## Crystals that contain zirconium, computed formation energy and band gap

For 12 crystals that contain zirconium, formation energy and band gap were computed. The method was PBEsol, and the program was ABINIT. The table shows the results.

| crystal | formation energy (eV/atom) | band gap (eV) |
|---|---|---|
| Zr3Sn3N8 (R-3m) | -0.75 | 0.00 |
| ZrRu5N6 (P-3m1) | 0.15 | 0.00 |
| ZrSi (Pnma) | -1.02 | 0.00 |
| Zr2HfNbS8 (Pmm2) | -1.21 | 0.00 |
| Zr4C3O (Cmmm) | -1.46 | 0.00 |
| Mg2ZrTiO6 (Fm-3m) | -2.58 | 1.19 |
| ZrTi2Pb3O9 (P4mm) | -2.42 | 1.63 |
| ZrTiPb2O6 (Fm-3m) | -2.43 | 2.36 |
| BaSrZr2O6 (Pmm2) | -3.35 | 3.26 |
| SrZrO3 (R-3c) | -3.38 | 3.69 |
| ZrHfO4 (P2_1/c) | -3.51 | 3.72 |
| Ba2ZrSnO6 (Fm-3m) | -2.85 | 4.03 |

The mean band gap is 2.48 eV for the 8 crystals that contain oxygen. It is 0.00 eV for the rest. Sorted by band gap, the crystals show a mostly falling formation energy. A crystal with a larger band gap usually has a lower formation energy. Compare Ba2ZrSnO6 and SrZrO3. For Ba2ZrSnO6, the band gap is 4.03 eV, for SrZrO3 it is 3.69 eV. So the band gap of Ba2ZrSnO6 is larger. But the formation energy of Ba2ZrSnO6, -2.85 eV/atom, is higher than that of SrZrO3, -3.38 eV/atom.